Using PET-OMAD-S in UPET 0.3.1, the Poisson's ratio, bulk modulus and longitudinal speed of sound were calculated for 13 crystals of three elements, and these values make up the table below.

| crystal | structure | Poisson's ratio | bulk modulus (GPa) | longitudinal speed of sound (km/s) |
|---|---|---|---|---|
| Mg4Te3Se | Cm | 0.357 | 36.51 | 3.75 |
| Mg4SiGe | P4/mmm | 0.196 | 50.80 | 6.30 |
| CaMgS2 | P4/mmm | 0.229 | 66.69 | 6.88 |
| HfSi2Ge3 | Cm | 0.323 | 69.07 | 4.10 |
| GaBSb2 | P-4m2 | 0.267 | 69.24 | 4.50 |
| Nb2PbO6 | P-31m | 0.319 | 93.61 | 4.79 |
| NbVO5 | Cc | 0.264 | 105.30 | 6.23 |
| Al3AsN2 | I-4m2 | 0.326 | 136.01 | 7.48 |
| Cu2AgAu | P4/mmm | 0.372 | 143.04 | 3.93 |
| TaBeSi | P6_3/mmc | 0.210 | 170.44 | 5.92 |
| MgGeN2 | R-3m | 0.186 | 192.58 | 8.50 |
| YRh3C | Pm-3m | 0.328 | 205.18 | 5.66 |
| HfNbB4 | Pmmm | 0.180 | 248.18 | 7.47 |

Of all the crystals in the table, Cu2AgAu has the highest Poisson's ratio at 0.372, while HfNbB4 has the lowest Poisson's ratio at 0.180. Crystals with a higher longitudinal speed of sound tend to have a lower Poisson's ratio, although this is a general tendency and not a strict rule. An example that breaks the trend is Al3AsN2, whose longitudinal speed of sound of 7.48 km/s is higher than the 5.92 km/s of TaBeSi, but whose Poisson's ratio of 0.326 is higher than the 0.210 of TaBeSi.